**Calculated formation energy and Fermi velocity of crystals of space group I4/mmm that contain cobalt**

The table below contains 10 crystals of space group I4/mmm that contain cobalt, together with their formation energy and Fermi velocity as calculated in VASP with PBEsol.

| crystal | formation energy (eV/atom) | mean Fermi velocity (×10⁵ m/s) |
|---|---|---|
| CoAg2 | 0.35 | 2.93 |
| CoCu3 | 0.18 | 1.85 |
| CoGe2 | 0.10 | 4.91 |
| CrCo2 | 0.06 | 2.67 |
| Co2Ni | 0.01 | 3.04 |
| FeCo2Ni | 0.01 | 3.10 |
| CoNi3 | 0.00 | 2.57 |
| TaAl2Co | -0.08 | 2.71 |
| VCo3 | -0.15 | 2.35 |
| Ti2Co | -0.31 | 2.73 |

Among these crystals, the Fermi velocity of CoGe2 is the highest, at 4.91 ×10⁵ m/s. That of CoCu3 is the lowest, at 1.85 ×10⁵ m/s. Within this table, the formation energy and the Fermi velocity appear to be unrelated.